## Crystals that contain selenium: band gap and effective electron mass

For 15 crystals that contain selenium, the table gives band gap and effective electron mass as calculated with WC in SIESTA. The crystal structures were relaxed beforehand with another method, r2SCAN. Unlike the other columns, the mean atomic mass comes from the formula, not from the calculations.

```
crystal,structure,band gap (eV),mean atomic mass (u),electron mass (mₑ)
Mg5Te3Se2,Cm,2.198,66.23,0.174
Mg4TeSe3,P3m1,1.685,57.72,0.187
Lu4Cu4Se7S,Imm2,1.303,96.18,0.251
Sc4Cu4Se7S,Imm2,1.214,63.68,1.239
Zn5Te3Se2,Cm,1.106,86.76,0.088
Ga2HgSe4,I-4,1.046,93.70,0.113
Zn4TeSe2S,Pmm2,1.031,72.39,0.104
Mg4PbSe2S3,I4mm,1.004,55.85,0.374
Al4Cu4Se7S,Imm2,0.905,59.19,0.142
Zn5Te4Se,R3m,0.818,91.63,0.094
Zn2Cd2TeSe2S,Pmm2,0.649,84.15,0.080
Zn4TeSe3,P3m1,0.576,78.25,0.092
Zn6Te3Se2S,P3m1,0.560,80.42,0.101
Cd5Te3Se2,Cm,0.462,110.28,0.048
Cd4TeSe2S,Pmm2,0.347,95.91,0.056
```

Of the crystals in the table, Sc4Cu4Se7S has the largest effective electron mass, 1.239 mₑ, and Cd5Te3Se2 the smallest effective electron mass, 0.048 mₑ. The band gap and the effective electron mass tend to rise together: a crystal whose band gap is larger usually has a larger effective electron mass.

Compare Zn5Te3Se2 with Al4Cu4Se7S: Zn5Te3Se2 has the larger band gap, 1.106 eV against 0.905 eV, and still its effective electron mass (0.088 mₑ) is smaller than that of Al4Cu4Se7S (0.142 mₑ). Taking the 3 crystals that contain copper as one group, their mean effective electron mass is 0.544 mₑ, against 0.126 mₑ for the rest.